Crystals of three elements: minimum direct gaps

The table lists the minimum direct gaps of 7 crystals of three elements, calculated with DD-RSH-CAM in the unnamed code. All calculations use structures relaxed earlier with r2SCAN. The mean atomic mass is not a calculated result. It follows from the formula.

```
crystal           minimum direct gap (eV)  mean atomic mass (u)
Al2Ga3Sb5 (Imm2)                      1.2                 87.19
Al2Ga3As5 (Imm2)                      2.0                 63.77
MgSiAs2 (I-42d)                       1.9                 50.56
Al2Ga3P5 (Imm2)                       2.4                 41.80
TeSeO6 (R-3)                          3.6                 37.82
MgZrN2 (P3m1)                         4.5                 35.89
Al2Ga3N5 (Imm2)                       4.4                 33.32
```

As a rule, a higher mean atomic mass goes with a smaller minimum direct gap, though not in every case. Al2Ga3As5 goes against this: its mean atomic mass is higher than that of MgSiAs2 (63.77 u against 50.56 u), yet its minimum direct gap is larger (2.0 eV against 1.9 eV). In the series Al2Ga3N5 4.4 eV, Al2Ga3P5 2.4 eV, Al2Ga3As5 2.0 eV, Al2Ga3Sb5 1.2 eV, the minimum direct gap decreases at every step down the group. Of all entries, MgZrN2 has the largest minimum direct gap, at 4.5 eV, and Al2Ga3Sb5 the smallest, at 1.2 eV.